# Point defects in crystals that contain platinum: change in volume per atom and distance to the site's neighbours

Listed below are 12 point defects in crystals that contain platinum together with their change in volume per atom and distance to the site's neighbours. The values come from PET-OMat-S calculations performed in UPET.

\begin{tabular}{lrrrr}
\hline
crystal & crystal structure & defect & change in volume (\%) & mean distance to neighbours (Å) \\
\hline
PtTe2 & CdI2 type & Sb-doped, cell of 27 atoms & 3.61 & 2.9483 \\
TiPtGe & half-Heusler & Lu-doped, cell of 24 atoms & 2.33 & 2.7139 \\
CdPt3 & Cu3Au type & La-doped, cell of 32 atoms & 1.93 & 2.9391 \\
Al4CuPt & I422 & Sn-doped, cell of 24 atoms & 1.88 & 3.1001 \\
Ni7Pt & Fm-3m & Al-doped, cell of 32 atoms & 0.41 & 2.5493 \\
GdPtBi & half-Heusler & Ag-doped, cell of 24 atoms & -0.11 & 2.9973 \\
PdPtSiGe & Pm & 25\% Ga & -0.36 & 2.7021 \\
Al3NiPt & P3m1 & Fe-doped, cell of 30 atoms & -1.20 & 2.5669 \\
MnPtSb & half-Heusler & Ga-doped, cell of 24 atoms & -1.42 & 2.6411 \\
Pt2Bi2O7 & Fd-3m & Al-doped, cell of 44 atoms & -1.52 & 1.9796 \\
Co3Ni2Pt3 & R3m & 16.7\% Cu & -1.98 & 2.6267 \\
PtS & P4\_2/mmc & C-doped, cell of 32 atoms & -2.79 & 2.0476 \\
\hline
\end{tabular}

The changes in volume per atom and distances to the site's neighbours broadly follow each other: where the change in volume per atom is larger, the distance to the site's neighbours is mostly larger too. A case that does not fit is the comparison of Lu-doped TiPtGe (change in volume per atom 2.33 %, distance to the site's neighbours 2.7139 Å) with Ag-doped GdPtBi (change in volume per atom -0.11 %, distance to the site's neighbours 2.9973 Å), where the larger change in volume per atom is accompanied by a smaller distance to the site's neighbours. Another exception concerns Al-doped Ni7Pt and Ga-doped MnPtSb. Although the change in volume per atom of Al-doped Ni7Pt (0.41 %) is larger than that of Ga-doped MnPtSb (-1.42 %), the distance to the site's neighbours of Al-doped Ni7Pt (2.5493 Å) is smaller than that of Ga-doped MnPtSb (2.6411 Å). The largest distance to the site's neighbours in the table belongs to Sn-doped Al4CuPt (3.1001 Å), and the smallest to Al-doped Pt2Bi2O7 (1.9796 Å).